Calculated density of states near the Fermi level, surface energy and work function of films with (010) faces

Below are calculated values of density of states near the Fermi level, surface energy and work function for 9 films with (010) faces. All calculations used PBEsol in VASP 6.6.1.

```
crystal       crystal structure    film  DOS within 0.2 eV of the Fermi level (states/eV per atom)  surface energy (J/m²)  work function (eV)
NiPdSi(010)                Amm2  16.9 Å                                                       0.31                    1.8               4.957
ZrTiN2(010)                Pmmn   6.6 Å                                                       0.38                    1.5               2.581
NiPdSi2(010)             Pmc2_1  17.5 Å                                                       0.41                    2.0               4.375
TiGe2(010)                 Fddd  10.7 Å                                                       0.52                    1.6               4.615
Sc3CoC4(010)               Immm   4.3 Å                                                       0.56                    2.4               4.245
TiMoSi2(010)             P2_1/m   9.9 Å                                                       0.67                    2.3               4.563
NbMnP(010)                 Pnma   5.4 Å                                                       0.98                    2.9               4.423
TiNiSi(010)                Pnma   5.4 Å                                                       1.31                    2.8               4.590
Al4Co3(010)                  Cm   4.1 Å                                                       1.33                    2.4               4.254
```

Most crystals with a higher density of states near the Fermi level also show a higher surface energy. Al4Co3(010) departs from the tendency relative to NbMnP(010): a higher density of states near the Fermi level (1.33 states/eV per atom against 0.98 states/eV per atom) with a lower surface energy (2.4 J/m² against 2.9 J/m²). The density of states near the Fermi level ranges from 0.31 states/eV per atom for NiPdSi(010) to 1.33 states/eV per atom for Al4Co3(010).